Point defects in crystals that contain silicon: maximum atomic spin moment and distance to the site's neighbours

For 13 point defects in crystals that contain silicon, the maximum atomic spin moment and distance to the site's neighbours were calculated with r2SCAN using the unnamed plane-wave code, and the results are collected below.

| crystal | crystal structure | defect | max. spin moment of an atom (μB) | mean distance to neighbours (Å) |
|---|---|---|---|---|
| BaSi2 | Pnma | Ag-doped, cell of 24 atoms | 0.100 | 2.6681 |
| Si4GeSnC4 | I-4 | Ga-doped, cell of 40 atoms | 0.112 | 2.2862 |
| Mg2SiO4 | P-3m1 | F-doped, cell of 42 atoms | 0.122 | 1.9193 |
| SiS2 | – | 4.17% Ga, sheet | 0.134 | 2.4202 |
| Si3GeO8 | C2 | Al-doped, cell of 48 atoms | 0.174 | 1.7337 |
| CaSiO3 | cubic perovskite | Bi-doped, cell of 40 atoms | 0.212 | 2.0414 |
| SiGeO4 | C2 | 12.5% Al | 0.235 | 1.7316 |
| Si2N2O | Cmc2_1 | 8.33% Sb | 0.301 | 2.4255 |
| SiO2 | P3_221 | Na-doped, cell of 27 atoms | 0.404 | 2.2538 |
| FeSi | CsCl type | Ni-doped, cell of 32 atoms | 0.493 | 2.3896 |
| SiC | zinc blende | V-doped, cell of 54 atoms | 0.831 | 1.9608 |
| Si3N4 | P6_3/m | Mn-doped, cell of 42 atoms | 2.415 | 1.8348 |
| NiSi2 | fluorite | Mn-doped, cell of 24 atoms | 3.741 | 2.4072 |

In this table, the maximum atomic spin moment and the distance to the site's neighbours show no clear relation. Ag-doped BaSi2 has the largest distance to the site's neighbours in the table, at 2.6681 Å, and SiGeO4 with 12.5% Al the smallest, at 1.7316 Å.